For 9 crystals of space group P4/mmm, the table gives the maximum atomic spin moments as calculated with r2SCAN+rVV10 in the unnamed plane-wave code. The mean atomic mass comes from the formula alone, not from the calculations.

```
crystal	mean atomic mass (u)	max. spin moment of an atom (μB)
K2CuCl4	40.51	0.555
TiCoF6	27.60	2.645
CsLiCoF4	39.25	2.516
FeNiPt2	126.17	3.486
MnFe6Co	56.12	3.299
SrLuFe2O5	50.47	3.612
Sr3Fe2CuO6	44.51	3.252
Sr3MgFe2O6	41.24	3.234
Sr3ZnFe2O6	44.66	3.240
```

Highest value of maximum atomic spin moment: SrLuFe2O5, 3.612 μB. Lowest value: K2CuCl4, 0.555 μB. Crystals with a higher mean atomic mass mostly have a larger maximum atomic spin moment as well. An exception: K2CuCl4, with a higher mean atomic mass than TiCoF6 (40.51 u against 27.60 u), has a maximum atomic spin moment of 0.555 μB, which is smaller than the 2.645 μB of TiCoF6. For the 6 crystals that contain iron, the maximum atomic spin moment averages 3.354 μB, compared with 1.905 μB for all others. Compare K2CuCl4 and Sr3MgFe2O6: mean atomic mass 40.51 u and 41.24 u, maximum atomic spin moment 0.555 μB and 3.234 μB. The first pair is close, the second is not.